For 6 crystals of space group Fd-3m, the table shows Poisson's ratio, elastic constant C12 and lattice parameter a. These are results of PBE calculations run in CP2K. Mean atomic mass is not a calculated result. It follows from the formula.

```
crystal   Poisson's ratio  C12 (GPa)  mean atomic mass (u)   a (Å)
Ge3N4              0.1888     132.48                 39.13   8.358
Lu2Hf2O7           0.2646     100.77                 74.45  10.390
Lu2Zr2O7           0.2752      97.10                 58.58  10.466
Sn3N4              0.2206      95.58                 58.88   9.217
WS2                0.2351      47.48                 82.65   9.479
CsAlS2             0.3330      34.04                 56.00  10.205
```

The lattice parameter a and the Poisson's ratio broadly rise together in this table. Lu2Hf2O7 goes against this. Its lattice parameter a is larger than that of CsAlS2 (10.390 Å against 10.205 Å), yet its Poisson's ratio is lower (0.2646 against 0.3330). Of the crystals listed, CsAlS2 has the highest Poisson's ratio (0.3330). The lowest belongs to Ge3N4 (0.1888).